## Calculated electron affinity and band gap of films that contain tin

The table below lists the electron affinity and band gap of 8 films that contain tin, all of which were calculated with HSE06@PBE in GPAW. The crystal structures used here had already been relaxed with r2SCAN before these calculations were carried out.

| crystal | crystal structure | film | electron affinity (eV) | band gap (eV) |
|---|---|---|---|---|
| BeCdSn2P4(100) | I-4 | 14.2 Å | 4.501 | 0.53 |
| Ge2SnN4(010) | P2_1/m | 4.8 Å | 5.745 | 0.92 |
| PtSnSe(001) | P2_13 | 6.4 Å | 4.580 | 1.07 |
| GeSnSe2(110) | Cmc2_1 | 4.2 Å | 3.977 | 1.77 |
| Si2SnN4(010) | P2_1/m | 6.1 Å | 4.884 | 1.82 |
| Si3Sn(100) | Pmn2_1 | 6.0 Å, H-capped | 3.097 | 2.04 |
| SiSn(11-20) | wurtzite | 8.5 Å, H-capped | 3.004 | 2.07 |
| BaSnS2(010) | P2_1/c | 12.5 Å | 1.656 | 2.65 |

The band gap and the electron affinity appear to be inversely linked, since a larger band gap generally comes with a smaller electron affinity in this set. An example that breaks the trend is Si2SnN4(010), whose band gap of 1.82 eV is larger than the 0.53 eV of BeCdSn2P4(100), but whose electron affinity of 4.884 eV is larger than the 4.501 eV of BeCdSn2P4(100). The electron affinity ranges from 1.656 eV for BaSnS2(010), which has the smallest electron affinity, up to 5.745 eV for Ge2SnN4(010), which has the largest electron affinity.